The following table covers 13 phosphorus-doped crystals. It shows their calculated substitution energy and density of states near the Fermi level, obtained with PBE+D3(BJ) in GPAW.

| crystal | crystal structure | defect | substitution energy (eV) | DOS within 0.4 eV of the Fermi level (states/eV per atom) |
|---|---|---|---|---|
| TaS3 | P2_1/m | P-doped, cell of 48 atoms | 0.9 | 0.125 |
| TiS2 | CdI2 type | P-doped, +1.5% biaxial strain in the (0001) plane, cell of 27 atoms | 2.0 | 0.224 |
| Y2Te5 | Cmcm | P-doped, cell of 28 atoms | 1.6 | 0.269 |
| Pt3TeSe5 | P3m1 | P-doped, cell of 36 atoms | 0.4 | 0.297 |
| Re2SeS3 | Pm | P-doped, cell of 24 atoms | 0.2 | 0.301 |
| Pt4Te3Se3S2 | P3m1 | P-doped, cell of 36 atoms | -0.1 | 0.301 |
| HfTiTe2Se2 | P3m1 | P-doped, cell of 24 atoms | 0.9 | 0.323 |
| TaMoSe2S2 | P3m1 | P-doped, cell of 24 atoms | 2.0 | 0.363 |
| TaMoSeS3 | P3m1 | P-doped, cell of 24 atoms | 2.2 | 0.366 |
| TaMoSe4 | P-6m2 | P-doped, cell of 24 atoms | 1.3 | 0.373 |
| TiPd2Te4Se2 | P3m1 | P-doped, cell of 36 atoms | 0.6 | 0.462 |
| TiMoTe2S2 | P-6m2 | P-doped, cell of 24 atoms | 0.4 | 0.637 |
| NbSeS | P-3m1 | P-doped, cell of 24 atoms | 1.6 | 0.692 |

The density of states near the Fermi level and the substitution energy show no clear relation in this table. For the density of states near the Fermi level, the two ends of the range are P-doped NbSeS and P-doped TaS3. P-doped NbSeS sits at the top with 0.692 states/eV per atom, and P-doped TaS3 sits at the bottom with 0.125 states/eV per atom. Two points apply to the defects. They are neutral, and their energies are for exchange of atoms with the pure elements.